**Point defects in crystals that contain lithium, computed maximum gap near the Fermi level, maximum atomic spin moment and distance to the site's neighbours**

The table lists the maximum gap near the Fermi level, maximum atomic spin moment and distance to the site's neighbours of 17 point defects in crystals that contain lithium, calculated with r2SCAN in the unnamed plane-wave code.

```
crystal    crystal structure                      defect  max. gap near the Fermi level (eV)  max. spin moment of an atom (μB)  mean distance to neighbours (Å)
LiH                rock salt  Co-doped, cell of 54 atoms                                 1.7                              1.54                            1.818
LiLa2FeO6                R-3   S-doped, cell of 40 atoms                                 1.0                              2.47                            2.188
LiGe2N3               Cmc2_1  Al-doped, cell of 36 atoms                                 2.5                              0.54                            1.863
LiF                rock salt  Zn-doped, cell of 54 atoms                                 6.0                              0.23                            2.214
Li2PdO2                 Immm   N-doped, cell of 45 atoms                                 1.0                              0.43                            2.037
NaLi4F5               I4/mmm  Zn-doped, cell of 50 atoms                                 5.5                              0.18                            2.262
LiNbO3                   R3c                     12.5% K                                 2.0                              0.82                            2.495
Li3AsO4               Pmn2_1   N-doped, cell of 32 atoms                                 2.6                              0.57                            1.966
Li7TaO6                   R3  Zn-doped, cell of 28 atoms                                 3.1                              0.11                            2.148
Li2O            antifluorite  Cd-doped, cell of 48 atoms                                 3.5                              0.13                            2.290
Li2PNO2               Cmc2_1  Sn-doped, cell of 36 atoms                                 4.2                              0.47                            1.973
LiCr3O8                 Pnnm  Mg-doped, cell of 48 atoms                                 1.1                              2.33                            2.076
Li2MnO3                 C2/m   F-doped, cell of 36 atoms                                 1.1                              3.16                            2.113
Li2GeO3               Cmc2_1  Al-doped, cell of 36 atoms                                 3.9                              0.37                            1.756
LiSiBO4                  I-4  Sn-doped, cell of 35 atoms                                 3.5                              0.11                            2.053
Li2MnN2                P-3m1                     12.5% C                                 0.6                              2.68                            2.016
Li2TaNbO6                 R3  Sn-doped, cell of 40 atoms                                 3.9                              0.20                            2.053
```

Where the maximum gap near the Fermi level is larger, the maximum atomic spin moment is usually smaller. Sn-doped Li2PNO2 has a larger maximum gap near the Fermi level than Zn-doped Li7TaO6 (4.2 eV against 3.1 eV). Its maximum atomic spin moment is nevertheless larger: 0.47 μB against 0.11 μB.